The table lists the bulk modulus and density of 10 crystals that contain aluminium, as calculated at the GFN1-xTB level with tblite.

```
crystal       structure  bulk modulus (GPa)  density (g/cm³)
AlGa4SbAs4        I-4m2               57.59            4.925
AlGa6InAs6P2         Cm               62.21            4.744
GaAl3As4           P3m1               64.57            4.205
Al5GaAs5P            Cm               65.69            3.851
Al2GaAsP2            Cm               67.70            3.302
Al2AsP             Ima2               69.19            3.095
Al2InP3            P3m1               69.39            3.134
Al8GaInP10           Cm               69.45            2.674
AlInP2            P-4m2               69.53            3.562
Al2GaInP4            Pm               70.68            3.309
```

The bulk modulus ranges from 57.59 GPa for AlGa4SbAs4 to 70.68 GPa for Al2GaInP4. The bulk modulus and the density are found to change in opposite directions in most cases. A departure from this tendency is seen for AlInP2 and Al2AsP. Although the bulk modulus of AlInP2 (69.53 GPa) is higher than that of Al2AsP (69.19 GPa), its density is higher, at 3.562 g/cm³ against 3.095 g/cm³. A mean bulk modulus of 64.49 GPa is obtained for the 6 crystals that contain arsenic, compared with 69.76 GPa for the rest.